Collected here are 7 crystals of the Cu3Au type that contain zinc together with their lattice parameter a, density and density of states near the Fermi level, as calculated in the unnamed code with PBEsol. The mean atomic mass in the table is not a result of the calculations but follows directly from the formula.

```
crystal   a (Å)  mean atomic mass (u)  density (g/cm³)  DOS within 0.2 eV of the Fermi level (states/eV per atom)
ZnFe3    3.5758                 58.23              8.5                                                        0.9
TiZn3    3.8549                 61.00              7.1                                                        0.8
MnZn3    3.7282                 62.77              8.0                                                        0.6
Zn3Ni    3.6772                 63.71              8.5                                                        0.4
LaZn3    4.3776                 83.76              6.6                                                        0.9
Zn3Au    3.8784                 98.28             11.2                                                        0.2
ZnPt3    3.8753                162.66             18.6                                                        0.8
```

Among these crystals, ZnFe3 has the smallest lattice parameter a, 3.5758 Å, and LaZn3 the largest, 4.3776 Å. Crystals with a higher mean atomic mass tend to have a larger lattice parameter a as well. Not every pair fits, however. Compared with TiZn3, Zn3Ni has the higher mean atomic mass, 63.71 u against 61.00 u, and still its lattice parameter a of 3.6772 Å is smaller than the 3.8549 Å of TiZn3.